Density and mean nearest-neighbour distance computed for crystals of two elements

For 6 crystals of two elements, the table reports density and mean nearest-neighbour distance as obtained from calculations with PET-MAD-S 1.6. These calculations were carried out in UPET. Mean atomic masses are fixed by the composition. They do not depend on the calculations.

| crystal | structure | mean atomic mass (u) | density (g/cm³) | mean nearest-neighbour distance (Å) |
|---|---|---|---|---|
| NbMo3 | P4/mmm | 95 | 9.747 | 2.762 |
| Al3Ru2 | I4/mmm | 57 | 6.928 | 2.544 |
| Si7Ge3 | Imm2 | 41 | 3.295 | 2.372 |
| Si5Ge | Imm2 | 36 | 2.868 | 2.362 |
| Mg2C | antifluorite | 20 | 2.502 | 2.355 |
| ZrN | rock salt | 53 | 7.183 | 2.300 |

Where the mean nearest-neighbour distance is larger, the mean atomic mass is usually higher as well. Si5Ge runs against this tendency when compared with ZrN. Its mean nearest-neighbour distance is larger, with 2.362 Å as opposed to 2.300 Å. Its mean atomic mass, however, is lower, with 36 u as opposed to 53 u. At 2.762 Å, the mean nearest-neighbour distance of NbMo3 is the largest in the set. At 2.300 Å, that of ZrN is the smallest.